Maximum zone-centre phonon frequency without LO shift, minimum optical phonon frequency, volume per atom and effective hole mass for a set of crystals of two elements

Listed below are the maximum zone-centre phonon frequency without LO shift, minimum optical phonon frequency, volume per atom and effective hole mass of 6 crystals of two elements. All values were obtained from calculations with vdW-DF-cx in SIESTA 5.4.2.

| crystal | structure | max. phonon at Γ, no LO shift (cm⁻¹) | min. optical phonon at Γ (cm⁻¹) | volume per atom (Å³) | hole mass (mₑ) |
|---|---|---|---|---|---|
| Si3N4 | P6_3/m | 1034 | 169 | 10.638 | 1.0 |
| GaN | wurtzite | 660 | 142 | 11.666 | 0.4 |
| MgF2 | fluorite | 395 | 291 | 10.389 | 2.0 |
| InP | wurtzite | 324 | 43 | 26.202 | 0.1 |
| CaBr2 | Pnnm | 215 | 43 | 32.243 | 0.9 |
| InSe | C2/m | 210 | 48 | 26.201 | 0.2 |

Of the crystals listed, MgF2 has the largest effective hole mass, at 2.0 mₑ, and InP the smallest, at 0.1 mₑ. As a rule, the crystals with the larger effective hole mass are also those with the higher minimum optical phonon frequency. This does not hold for CaBr2 and InSe. The effective hole mass of CaBr2 is larger (0.9 mₑ against 0.2 mₑ), but its minimum optical phonon frequency is lower (43 cm⁻¹ against 48 cm⁻¹).